All values below come from r2SCAN calculations in VASP 6.6.1 and give the density, band gap, volume per atom and lattice parameter c of 6 crystals of space group P6_3/mmc that contain iodine.

```
crystal,density (g/cm³),band gap (eV),volume per atom (Å³),c (Å)
RbNiI3,4.7,1.1,37.3,6.7503
CsNiI3,4.9,1.5,38.6,6.7556
CsVI3,4.6,1.6,40.6,6.9424
CsMnI3,4.6,2.8,41.3,6.9464
InI,3.8,2.4,53.1,6.9591
CsMgI3,4.3,3.7,42.0,7.0393
```

Of all entries, CsMgI3 has the largest lattice parameter c, 7.0393 Å, and RbNiI3 the smallest, 6.7503 Å. Crystals with a larger volume per atom tend to have a larger lattice parameter c as well. Exceptions exist, among them InI and CsMgI3. The volume per atom of InI is larger (53.1 Å³ versus 42.0 Å³), while its lattice parameter c is smaller (6.9591 Å versus 7.0393 Å).